## Crystals of space group R-3: formation energy, band gap, density and volume per atom

The table lists 8 crystals of space group R-3 with their formation energy, band gap, density and volume per atom. Every value comes from my PBE calculations in VASP.

```
crystal     formation energy (eV/atom)  band gap (eV)  density (g/cm³)  volume per atom (Å³)
NbRu3O8                        -1.3429           0.00              7.2                10.008
MgHgC2O6                       -1.5217           1.99              5.1                11.135
NbCuO3                         -1.9010           1.22              5.7                11.821
Cr3MoO12                       -1.4227           0.59              3.7                12.520
CaMo6S8                        -0.8981           0.00              5.2                18.689
Cu5AgSn6                       -0.0017           0.00              7.8                20.156
La2CoNiTe6                     -0.7632           0.00              7.3                26.359
SnSb7                           0.1060           0.00              6.6                30.465
```

I get the largest volume per atom for SnSb7 (30.465 Å³) and the smallest volume per atom for NbRu3O8 (10.008 Å³). As far as I can see, volume per atom and formation energy tend to rise together here. Compare NbCuO3 with NbRu3O8. The volume per atom of NbCuO3 is 11.821 Å³, that of NbRu3O8 10.008 Å³, but the formation energy of NbCuO3, -1.9010 eV/atom, is lower than that of NbRu3O8, -1.3429 eV/atom. Split by whether they contain oxygen, the crystals give mean volumes per atom of 11.371 Å³ (those 4) and 23.917 Å³ (the rest).